Work function and density of states near the Fermi level computed for films that contain platinum

This section treats 8 films that contain platinum. The table gives their work function and density of states near the Fermi level, each computed with r2SCAN in the unnamed code. All structures enter these calculations after a prior relaxation with PBEsol.

| crystal | crystal structure | film | work function (eV) | DOS within 0.2 eV of the Fermi level (states/eV per atom) |
|---|---|---|---|---|
| Ni2PdPtSi4(010) | – | 12 Å, Pd at the surface | 4.34 | 0.430 |
| MnPt3(111) | Cu3Au type | 20.1 Å | 5.17 | 0.709 |
| PdPtSi2(010) | Pmc2_1 | 12.0 Å | 4.76 | 0.458 |
| PdPtSiGe(001) | P2_1/m | 12.2 Å | 4.64 | 0.302 |
| NiPtGe(100) | Pmmn | 7.0 Å | 4.85 | 0.657 |
| PtBi2(001) | Pa-3 | 10.1 Å | 4.08 | 0.404 |
| Mn2PtRuP2(100) | Pmn2_1 | 7.3 Å | 4.82 | 0.557 |
| Ni5Pt2W3(110) | – | 9 Å, Pt at the surface | 4.94 | 0.937 |

The table shows a general tendency for the density of states near the Fermi level to rise as the work function rises. One exception concerns MnPt3(111) and Ni5Pt2W3(110): MnPt3(111) has the larger work function, 5.17 eV compared with 4.94 eV, but its density of states near the Fermi level, 0.709 states/eV per atom, is lower than the 0.937 states/eV per atom of Ni5Pt2W3(110). The 3 crystals that contain palladium have a mean density of states near the Fermi level of 0.397 states/eV per atom, the others one of 0.653 states/eV per atom.